### Computed formation energy, mean nearest-neighbour distance and density of crystals that contain mercury

The following 14 crystals that contain mercury were calculated with r2SCAN in VASP 6.6.1, and the table reports their formation energy, mean nearest-neighbour distance and density. The mean atomic mass given in the table is derived from the composition alone.

```
crystal              structure  formation energy (eV/atom)  mean nearest-neighbour distance (Å)  density (g/cm³)  mean atomic mass (u)
HgZnTe2                   R-3m                     -0.1277                                2.913            8.346                130.29
GaAgHg2Te4               I-42m                     -0.2663                                2.715            6.840                136.15
CdHgO2                  P4/nmm                     -0.7473                                2.364           10.330                 86.25
Hg2Pb4SeS5                P3m1                     -0.3706                                2.714            6.265                122.44
ZnHg2Te3                  P3m1                     -0.2973                                2.747            7.090                141.56
TlHgCl3       cubic perovskite                     -0.8783                                2.849            5.829                102.26
Hg4TeSeS2                 P3m1                     -0.1743                                2.630            7.597                134.13
Cu4Hg2GeSnS8              Amm2                     -0.3825                                2.331            5.553                 68.95
Hg7Te5Se2                   Cm                     -0.2012                                2.763            7.723                157.15
Zn5HgSe6                    Pm                     -0.7312                                2.466            5.828                 83.44
CdHg2Se2S                 Imm2                     -0.4035                                2.600            6.902                117.27
MgHgTeSe                   R3m                     -0.7411                                2.692            5.787                107.87
HgPbO3                     R32                     -0.7027                                2.212           10.334                 91.16
HgPbSe2                   R-3m                     -0.3700                                2.945            8.877                141.43
```

Taken as a whole, the entries with a higher mean atomic mass also show a larger mean nearest-neighbour distance in most cases. The trend does not hold for Hg4TeSeS2 and TlHgCl3. Although the mean atomic mass of Hg4TeSeS2 is higher (134.13 u compared with 102.26 u), its mean nearest-neighbour distance of 2.630 Å is smaller than the 2.849 Å of TlHgCl3. A second departure is seen for ZnHg2Te3 relative to HgZnTe2: the mean atomic mass of ZnHg2Te3 is higher, 141.56 u versus 130.29 u, whereas its mean nearest-neighbour distance is smaller, 2.747 Å versus 2.913 Å. The largest mean nearest-neighbour distance in the table belongs to HgPbSe2 (2.945 Å), and the smallest to HgPbO3 (2.212 Å).